**Calculated density and volume per atom of crystals of three elements**

This table gives density and volume per atom for 15 crystals of three elements. None of these values are measured. They come from PBE calculations carried out in VASP 6.6.1. Unlike the other columns, the mean atomic mass follows from the chemical formula and needs no calculation.

```
crystal   structure  density (g/cm³)  mean atomic mass (u)  volume per atom (Å³)
Mn3GeO4       P-43m             3.12                    38                 20.06
AlB2P3       P6/mmm             3.21                    24                 12.19
Al4B3Sb          P1             3.60                    33                 15.12
Sc3BN2         P6mm             3.69                    29                 13.03
Si4PI         F-43m             4.08                    45                 18.32
Na3TlTe2        R3m             4.19                    88                 34.93
Y2CdO4         P3m1             5.24                    51                 16.05
Ti2SiSe2     P4/mbm             5.44                    56                 17.20
MgSnN        P4/mmm             5.62                    52                 15.46
Ti4RuC       P4/nmm             5.93                    51                 14.20
Cd4SeS3      P4/mmm             6.13                    78                 21.15
Ta2Si2O      P6/mmm             7.78                    87                 18.54
HfBeTe        P-6m2             9.28                   105                 18.80
CsMoPb4       P-3m1             9.72                   176                 30.10
Bi3SbO3      P4/mmm             9.84                   114                 19.21
```

Crystals with a higher density mostly have a higher mean atomic mass as well, though this is a tendency and not a strict rule. The trend does not hold for Ti4RuC and Na3TlTe2. The density is 5.93 g/cm³ for Ti4RuC and 4.19 g/cm³ for Na3TlTe2, while the mean atomic mass is 51 u and 88 u respectively, so the mean atomic mass of Ti4RuC is lower. Density is mean atomic mass over volume per atom. For Na3TlTe2 the mean atomic mass is higher than for Ti4RuC, but the volume per atom is larger too, 34.93 Å³ against 14.20 Å³, and this is what makes Na3TlTe2 the less dense crystal.